This screening covered 11 crystals of three elements. Their shear modulus, longitudinal speed of sound and band gap were computed with LDA in VASP 6.6.1 and are collected in the table.

| crystal | structure | shear modulus (GPa) | longitudinal speed of sound (km/s) | band gap (eV) |
|---|---|---|---|---|
| CrAl2Fe | P4/mmm | 98.1 | 7.296 | 0.00 |
| MgSnO3 | R-3 | 84.0 | 6.949 | 2.89 |
| LaScO3 | P-6m2 | 40.1 | 6.429 | 1.38 |
| AlAuO2 | R-3m | 80.1 | 5.665 | 0.76 |
| AlNi4Ge3 | Im-3m | 34.0 | 5.105 | 0.00 |
| MgZn2Se3 | Imm2 | 23.6 | 4.480 | 1.63 |
| InAlSb2 | P-4m2 | 25.6 | 4.073 | 0.55 |
| Ba2SeS | P4/mmm | 25.7 | 4.071 | 1.79 |
| SrCaTe2 | P4/mmm | 25.1 | 3.921 | 1.31 |
| Ba3SnO | Pm-3m | 28.6 | 3.734 | 0.00 |
| Li3PSe4 | I-42m | 8.9 | 3.536 | 1.74 |

Sorting the table by longitudinal speed of sound shows the shear modulus mostly increasing along with it. The rule does not hold for every pair. Although MgZn2Se3 has the higher longitudinal speed of sound (4.480 km/s, compared with 3.734 km/s for Ba3SnO), its shear modulus of 23.6 GPa is lower than the 28.6 GPa of Ba3SnO.

At the two ends of the longitudinal speed of sound range stand CrAl2Fe, at the top with 7.296 km/s, and Li3PSe4, at the bottom with 3.536 km/s. Averaged over the 3 crystals that contain selenium, the longitudinal speed of sound is 4.029 km/s. For the remaining crystals the mean is 5.397 km/s.

It is worth remembering that LDA usually gives band gaps smaller than those measured.